This table covers 11 crystals of space group P-3m1. The mean nearest-neighbour distance, formation energy and density shown for each were computed with rVV10, and the runs were done in VASP.

| crystal | mean nearest-neighbour distance (Å) | formation energy (eV/atom) | density (g/cm³) |
|---|---|---|---|
| Ga2Ge2O5 | 2.16 | -1.35 | 5.5 |
| Ga2Sn2Te5 | 2.98 | -0.20 | 6.0 |
| Ge3Se2S4 | 2.51 | -0.20 | 4.3 |
| Lu2Ge2O5 | 2.29 | -2.41 | 7.4 |
| HfVSe2S2 | 2.56 | -1.03 | 5.8 |
| PtSn3Se8 | 2.74 | -0.31 | 6.4 |
| Pb2Bi2Te5 | 3.14 | -0.25 | 7.4 |
| PtSn3S8 | 2.58 | -0.48 | 5.0 |
| Ge2Sb2Se5 | 2.86 | -0.26 | 5.5 |
| PtSn3Te8 | 3.01 | -0.17 | 7.0 |
| HfVSe4 | 2.63 | -0.91 | 6.4 |

On the whole, a larger mean nearest-neighbour distance goes with a higher formation energy, but not in every case. One exception is PtSn3Se8, with a mean nearest-neighbour distance of 2.74 Å and a formation energy of -0.31 eV/atom, compared with Ge3Se2S4, with a mean nearest-neighbour distance of 2.51 Å and a formation energy of -0.20 eV/atom. Its mean nearest-neighbour distance is larger, but its formation energy is lower.